**Calculated density of states near the Fermi level and change in volume per atom of point defects in crystals that contain titanium**

The table lists the calculated density of states near the Fermi level and change in volume per atom of 19 point defects in crystals that contain titanium, obtained with PBE in VASP 6.6.1.

```
crystal	crystal structure	defect	DOS within 0.4 eV of the Fermi level (states/eV per atom)	change in volume (%)
Ti	fcc	Hf-doped, cell of 27 atoms	1.69	1.133
Ti3TaSi4	Pmmm	25% As	0.56	3.499
TiNiSi2	P4/mmm	Co-doped, cell of 32 atoms	0.54	-0.160
TiTaSi2	Immm	Sb-doped, +1% biaxial strain in the (010) plane, cell of 32 atoms	0.53	2.447
Ti4VCN4	R3m	8.33% O	0.49	0.795
Ti4Al2CN	P-3m1	Ga-doped, cell of 32 atoms	0.44	-0.140
Ti3NbAl2C2	P3m1	Cl-doped, cell of 32 atoms	0.42	1.672
ZrTiN2	P4/mmm	6.25% O	0.41	0.423
TiSiGe	P2	8.33% Sc	0.40	1.224
Ti3Mo5N8	Pmm2	6.25% H	0.39	0.036
ZrHf3Ti2N6	Pm	S-doped, cell of 24 atoms	0.37	4.230
LiTi2O4	spinel	Na-doped, cell of 28 atoms	0.36	2.477
TiNb2Mo2N5	P3m1	16.7% V	0.36	-1.003
TiTaCN	P4/mmm	Zr-doped, cell of 32 atoms	0.36	1.551
Hf3Ti2N5	Immm	20% C	0.35	1.327
TiNbCN	R3m	Zr-doped, cell of 28 atoms	0.35	1.944
Hf2Ti2AlN3	P6_3/mmc	25% Zr	0.30	0.494
TiNbSi4	F222	25% Zr	0.29	1.977
HfTiC2	R-3m	B-doped, cell of 28 atoms	0.18	0.776
```

The change in volume per atom of these crystals shows no clear dependence on their density of states near the Fermi level.